Calculations with PBEsol in VASP give the distance to the site's neighbours, density of states near the Fermi level and change in volume per atom of the 12 arsenic-doped crystals listed in the table below.

```
crystal   crystal structure                      defect  mean distance to neighbours (Å)  DOS within 0.4 eV of the Fermi level (states/eV per atom)  change in volume (%)
Zr2CuSb3              P-4m2  As-doped, cell of 24 atoms                             2.77                                                        0.6                -1.423
Si5C                   P2/m  As-doped, cell of 24 atoms                             2.00                                                        0.1                 5.974
Pd2Si          antifluorite  As-doped, cell of 24 atoms                             2.51                                                        0.5                 1.236
Sn                  diamond  As-doped, cell of 32 atoms                             2.74                                                        0.1                -0.469
SiGe2C                 P3m1  As-doped, cell of 36 atoms                             2.36                                                        0.2                 0.897
Co3NiSi8              Pm-3m  As-doped, cell of 24 atoms                             2.33                                                        0.3                 1.069
PtTe2             CdI2 type  As-doped, cell of 27 atoms                             2.58                                                        0.3                -1.507
NbW2CN2               P-6m2  As-doped, cell of 24 atoms                             2.37                                                        0.3                 5.163
CoNi3Si2             Pmc2_1  As-doped, cell of 24 atoms                             2.42                                                        0.5                 1.313
Ta5Si3               I4/mcm  As-doped, cell of 32 atoms                             2.61                                                        0.4                 0.350
SrCuSb             P6_3/mmc  As-doped, cell of 24 atoms                             2.45                                                        0.2                -1.675
Si4GeSn3              P-43m  As-doped, cell of 32 atoms                             2.49                                                        0.2                 0.489
```

The largest distance to the site's neighbours in the table belongs to As-doped Zr2CuSb3 (2.77 Å), the smallest to As-doped Si5C (2.00 Å). Crystals with a larger change in volume per atom tend to have a smaller distance to the site's neighbours, though the rule is not without exceptions. Compare As-doped Ta5Si3 with As-doped SrCuSb. The change in volume per atom is 0.350 % for As-doped Ta5Si3 and -1.675 % for As-doped SrCuSb, so that of As-doped Ta5Si3 is larger. Even so, the distance to the site's neighbours of As-doped Ta5Si3, 2.61 Å, is larger than that of As-doped SrCuSb, 2.45 Å.